Calculated formation energy and effective electron mass for crystals of space group Cm

Each row below is one of 10 crystals of space group Cm, with its formation energy and effective electron mass as calculated by VASP 6.6.1 using r2SCAN.

| crystal | formation energy (eV/atom) | electron mass (mₑ) |
|---|---|---|
| AlGa4Sb4As | −0.26 | 0.04 |
| Mg2SiGeSn2O10 | −2.24 | 0.34 |
| CaZrO3 | −3.53 | 1.21 |
| Zn2Al3GaO8 | −2.59 | 0.33 |
| Cs2Y2Hg2Se3S3 | −1.48 | 0.30 |
| Al3B5N8 | −1.14 | 0.40 |
| Al2GaInSb2P2 | −0.31 | 0.22 |
| Cd6Te4SeS | −0.61 | 0.10 |
| BiSbTe2S | −0.23 | 0.15 |
| Zn3SeS2 | −0.93 | 0.18 |

There is a general trend in the table for the effective electron mass to be smaller where the formation energy is higher. One exception is Al3B5N8. Its formation energy is higher than that of Zn2Al3GaO8 (−1.14 eV/atom against −2.59 eV/atom), yet its effective electron mass is larger (0.40 mₑ against 0.33 mₑ). Grouping the rows helps here: the crystals that contain oxygen, 3 in all, have a mean formation energy of −2.79 eV/atom, and the others have a mean of −0.71 eV/atom.